Computed density of states near the Fermi level and maximum atomic spin moment in crystals of space group P2/m that contain selenium

We calculated the density of states near the Fermi level and maximum atomic spin moment of 7 crystals of space group P2/m that contain selenium with LDA in SIESTA and give the results in the table.

| crystal | DOS within 0.2 eV of the Fermi level (states/eV per atom) | max. spin moment of an atom (μB) |
|---|---|---|
| MnGaSe2Cl | 0.294 | 4.271 |
| MnGaSe2Br | 0.311 | 4.199 |
| MnGaSe2I | 0.417 | 4.011 |
| MnCr3Se4 | 0.767 | 3.540 |
| MnPdTe2Se2 | 0.557 | 2.502 |
| FePdTe2Se2 | 0.723 | 1.073 |
| ReSnSe4 | 0.632 | 0.000 |

Sorting by density of states near the Fermi level roughly sorts by maximum atomic spin moment as well, but in the opposite direction. MnCr3Se4 and ReSnSe4 go the other way. Although the density of states near the Fermi level of MnCr3Se4 is higher (0.767 states/eV per atom versus 0.632 states/eV per atom), its maximum atomic spin moment of 3.540 μB is larger than the 0.000 μB found for ReSnSe4. Of the crystals in the table, MnGaSe2Cl has the largest maximum atomic spin moment, 4.271 μB, and ReSnSe4 the smallest, 0.000 μB. Averaged over the 3 crystals that contain gallium, the maximum atomic spin moment is 4.160 μB. Over the rest it is 1.779 μB.